Shear modulus and elastic constant C33, calculated with PET-OMAD-S in UPET 0.3.1, for 10 crystals that contain niobium. Values are below.

| crystal | structure | shear modulus (GPa) | C33 (GPa) |
|---|---|---|---|
| Ta3Nb2VN6 | P321 | 164.3 | 605.4 |
| Nb5CN4 | R-3m | 140.1 | 420.1 |
| Zr2Nb2RuN5 | R3m | 119.5 | 306.4 |
| NbWO4 | I-4m2 | 72.1 | 309.2 |
| Li7NbO6 | R3 | 59.8 | 173.5 |
| ZrNbSiC | R3m | 57.9 | 252.4 |
| ScNbTe2 | P-3m1 | 57.3 | 180.0 |
| HfNbSiC | R3m | 57.2 | 269.9 |
| TaNbCu6S8 | P-42m | 25.0 | 94.9 |
| Nb8In | I4/mmm | 25.0 | 196.7 |

Mean shear modulus for the 3 crystals that contain nitrogen: 141.3 GPa. For the rest: 50.6 GPa. Where the shear modulus is higher, the elastic constant C33 is mostly higher as well. Compare Li7NbO6 and HfNbSiC. Li7NbO6 has the higher shear modulus, 59.8 GPa against 57.2 GPa. But its elastic constant C33 is lower, 173.5 GPa against 269.9 GPa.